### Table of elastic constant C12, band gap and elastic constant C33 for crystals of three elements

The table below contains 9 crystals of three elements, together with their elastic constant C12, band gap and elastic constant C33 as calculated in GPAW with r2SCAN.

```
crystal,structure,C12 (GPa),band gap (eV),C33 (GPa)
ZnCd2Te3,I-4m2,22.5,1.287,59
Mg4AsBr5,P-62m,34.6,2.444,74
Hg2SeS,R3m,43.3,0.000,83
MgSiP2,I-42d,53.9,1.626,88
HgCdTe2,P4/mmm,41.0,0.000,93
Ga2GeS,I-42d,53.7,1.175,105
CdHgS2,P4/mmm,56.8,0.000,111
LaAl3Ag2,P6/mmm,54.2,0.000,179
LaAl3Pd2,P6/mmm,67.1,0.000,211
```

As a general tendency, the elastic constant C33 is higher where the elastic constant C12 is higher. One exception concerns Hg2SeS and HgCdTe2. The elastic constant C12 is higher for Hg2SeS (43.3 GPa) than for HgCdTe2 (41.0 GPa), while the elastic constant C33 of Hg2SeS, at 83 GPa, is lower than that of HgCdTe2, at 93 GPa. The elastic constant C12 is highest for LaAl3Pd2, at 67.1 GPa, and lowest for ZnCd2Te3, at 22.5 GPa.